### Computed values: defect formation energy and density of states near the Fermi level of silicon vacancies

Below you will find 20 silicon vacancies. Their defect formation energy and density of states near the Fermi level were calculated with PBEsol, and SIESTA 5.4.2 was the program used.

```
crystal       crystal structure                                                                  defect  defect formation energy (eV)  DOS within 0.4 eV of the Fermi level (states/eV per atom)
TiTaSiGe                   Pmm2                              Si vacancy (8-fold site), cell of 31 atoms                           2.4                                                       0.57
Ta2Si3C5                    R3m                              Si vacancy (site 1 of 3), cell of 39 atoms                           4.6                                                       0.30
Be2Si2As3P                   Pm                     Si vacancy (next to 3 As and 1 P), cell of 31 atoms                           2.5                                                       0.24
Ti3Pd3Pt2Si8                 Pm        Si vacancy (next to 3 Pd, 2 Pt, 5 Si and 3 Ti), cell of 31 atoms                           1.1                                                       0.50
Si5GeSnC5                  P3m1                              Si vacancy (site 2 of 5), cell of 35 atoms                           6.0                                                       0.19
Co3NiSi8                   Pmmm                    Si vacancy (next to 2 Co and 2 Ni), cell of 23 atoms                           2.5                                                       0.36
Hf2TiNiSi8                   Pm                    Si vacancy (next to 2 Ni and 2 Si), cell of 23 atoms                           1.0                                                       0.38
Ni3RuSi8                  Pm-3m                                            Si vacancy, cell of 23 atoms                           2.1                                                       0.34
NiPdSi4                    R-3m                             Si vacancy (10-fold site), cell of 23 atoms                           0.8                                                       0.29
Si4Ge3C                    Amm2                              Si vacancy (next to 1 C), cell of 31 atoms                           1.2                                                       0.20
Si4GeSn5                    R3m                    Si vacancy (next to 3 Ge and 1 Sn), cell of 29 atoms                          −0.7                                                       0.24
NaAlSi                   P4/nmm  Si vacancy, +0.75% biaxial strain in the (001) plane, cell of 23 atoms                           1.2                                                       0.20
WMoSi2C4                   P3m1                              Si vacancy (site 2 of 2), cell of 31 atoms                           6.6                                                       0.42
HfSi                       Pnma                                            Si vacancy, cell of 31 atoms                           2.9                                                       0.40
WSiC2                      P3m1                                            Si vacancy, cell of 35 atoms                           4.6                                                       0.33
PdPt3Si4                     Pm                              Si vacancy (site 2 of 4), cell of 31 atoms                           1.2                                                       0.23
WSi2                     I4/mmm   Si vacancy, −3.6% biaxial strain in the (001) plane, cell of 26 atoms                           1.4                                                       0.30
PtSi                       Pnma                                            Si vacancy, cell of 31 atoms                          −0.3                                                       0.23
SrTiSi2                  Pmc2_1                              Si vacancy (4-fold site), cell of 31 atoms                           1.3                                                       0.83
HfTiSi4                    F222                             Si vacancy (10-fold site), cell of 35 atoms                           2.8                                                       0.41
```

In this set of crystals, the density of states near the Fermi level does not tell us much about the defect formation energy. The two show no clear connection. Here is another way to group the data. Taking only the 5 crystals that contain titanium, the mean density of states near the Fermi level is 0.54 states/eV per atom. All the others give 0.28 states/eV per atom. Looking down the column, the Si vacancy in SrTiSi2 has the highest density of states near the Fermi level in the table (0.83 states/eV per atom), while the Si vacancy in Si5GeSnC5 has the lowest (0.19 states/eV per atom).

The defects are neutral, and their energies are for atoms exchanged with the pure elements.